## Crystals that contain titanium and their volume per atom and density

We calculated volume per atom and density for 9 crystals that contain titanium with PBE, using VASP 6.6.1, and put the results in the table below. The mean atomic mass follows directly from the chemical formula, so no calculation was needed for it.

| crystal | structure | volume per atom (Å³) | density (g/cm³) | mean atomic mass (u) |
|---|---|---|---|---|
| TiHg3Sb2 | P-3m1 | 27.08 | 9.13 | 148.9 |
| Ti3O4 | P6/mmm | 13.77 | 3.58 | 29.7 |
| TiTe | rock salt | 22.62 | 6.44 | 87.7 |
| TiTe2 | Pnnm | 26.90 | 6.24 | 101.0 |
| Ti4C | R-3m | 15.05 | 4.49 | 40.7 |
| TiTa | P4/nmm | 17.80 | 10.67 | 114.4 |
| CaTi6 | Fm-3m | 20.65 | 3.76 | 46.8 |
| TiC | P6/mmm | 17.64 | 2.82 | 29.9 |
| Ti3O | I4/mmm | 14.19 | 4.67 | 39.9 |

The largest volume per atom in the table belongs to TiHg3Sb2, at 27.08 Å³, and the smallest to Ti3O4, at 13.77 Å³. There's a general trend here: the larger the volume per atom, the higher the mean atomic mass, more or less.

It doesn't hold for TiTe compared with TiTa. Its volume per atom is larger (22.62 Å³ against 17.80 Å³), yet its mean atomic mass, at 87.7 u, is lower than that of TiTa, at 114.4 u. TiHg3Sb2 and TiTe2 show that matching volume per atom doesn't mean matching mean atomic mass: 27.08 Å³ and 26.90 Å³ for volume per atom, but 148.9 u and 101.0 u for mean atomic mass.